All of the numbers in the following table come from calculations with PBEsol, run in Quantum ESPRESSO 7.5. They give the band gap and effective hole mass of 7 crystals that contain antimony.

```
crystal	band gap (eV)	hole mass (mₑ)
Sb3N5 (Cmcm)	0.3	1.1
Ga4InSb2P3 (Cm)	0.3	0.1
ScGaSb2 (P3m1)	0.4	0.1
Al6SbAsP4 (Pm)	0.5	0.3
Ca2Pb2BiSbS (I4mm)	0.6	0.4
TaVSb2O10 (Amm2)	1.3	2.1
K2Al2Sb2O7 (P-3m1)	3.4	2.8
```

As a rule of thumb for this table, a larger band gap mostly comes with a larger effective hole mass, even if not every pair of crystals follows it. Not every pair follows the trend, however. Al6SbAsP4 has a larger band gap than Sb3N5, with 0.5 eV compared with 0.3 eV, but its effective hole mass of 0.3 mₑ is smaller than the 1.1 mₑ of Sb3N5.